Table of mean nearest-neighbour distance and bulk modulus for crystals of space group P-3m1 that contain sulfur

We have now calculated the mean nearest-neighbour distance and bulk modulus for 11 crystals of space group P-3m1 that contain sulfur, using PBEsol in VASP, and the results are collected in the table.

| crystal | mean nearest-neighbour distance (Å) | bulk modulus (GPa) |
|---|---|---|
| Sn3Te2S | 3.02 | 51 |
| NaIrS2 | 2.51 | 78 |
| LiCrS2 | 2.43 | 69 |
| MgZn2S3 | 2.53 | 92 |
| Pb3Te2S | 3.10 | 49 |
| CdAg2S2 | 2.64 | 82 |
| CrAgS2 | 2.47 | 99 |
| Sn3Se2S | 2.93 | 58 |
| BaAg2S2 | 2.71 | 62 |
| LiIrS2 | 2.44 | 80 |
| KIrS2 | 2.58 | 78 |

The mean nearest-neighbour distance ranges from 2.43 Å for LiCrS2 up to 3.10 Å for Pb3Te2S. On the whole, the bulk modulus goes down as the mean nearest-neighbour distance goes up, although some crystals may not fit the trend. A case that breaks the pattern is MgZn2S3 next to LiCrS2. Its mean nearest-neighbour distance is larger, 2.53 Å compared with 2.43 Å, and still its bulk modulus is higher, 92 GPa compared with 69 GPa. For LiIrS2 2.44 Å, NaIrS2 2.51 Å, KIrS2 2.58 Å, with one element swapped for the next one down the group, the mean nearest-neighbour distance increases step by step.